Here we give calculated density, maximum zone-centre phonon frequency without LO shift, bulk modulus and minimum optical phonon frequency for 13 crystals of two elements. All values come from GFN1-xTB runs in tblite 0.8.0.

```
crystal         density (g/cm³)  max. phonon at Γ, no LO shift (cm⁻¹)  bulk modulus (GPa)  min. optical phonon at Γ (cm⁻¹)
AlPd7 (Fm-3m)            10.400                                   212               140.7                            65.99
RhRu11 (Amm2)            11.935                                   215               211.9                            95.84
Nb5S4 (I4/m)              6.265                                   220                63.2                            65.43
CoRu7 (Amm2)             11.740                                   222               217.5                            99.26
NbRu11 (R32)             11.689                                   224               210.1                           103.56
Ge7Pb (P3m1)              5.673                                   224                61.5                            27.78
InP (wurtzite)            4.532                                   336                67.7                            46.33
SiSn2 (P3m1)              4.938                                   352                60.0                            21.81
WS2 (P6_3/mmc)            8.037                                   450                63.3                            23.64
Si5Sn3 (Cmm2)             4.201                                   462                73.1                            36.66
Si3Sn7 (R3m)              5.056                                   476                60.8                            24.69
Ge3C (P6_3mc)             5.137                                   530                93.3                            44.83
GeC (wurtzite)            5.653                                   657               159.9                           126.95
```

Crystals with a higher minimum optical phonon frequency tend to have a higher bulk modulus as well. Despite a minimum optical phonon frequency of 65.43 cm⁻¹, higher than the 36.66 cm⁻¹ of Si5Sn3, Nb5S4 has a bulk modulus of 63.2 GPa, which is lower than the 73.1 GPa of Si5Sn3. Here too the tendency fails, for Ge7Pb and WS2. Ge7Pb has the higher minimum optical phonon frequency (27.78 cm⁻¹ against 23.64 cm⁻¹), and still its bulk modulus is lower (61.5 GPa against 63.3 GPa for WS2). With almost equal minimum optical phonon frequencies, 65.99 cm⁻¹ for AlPd7 and 65.43 cm⁻¹ for Nb5S4, the two still differ clearly in bulk modulus: 140.7 GPa against 63.2 GPa.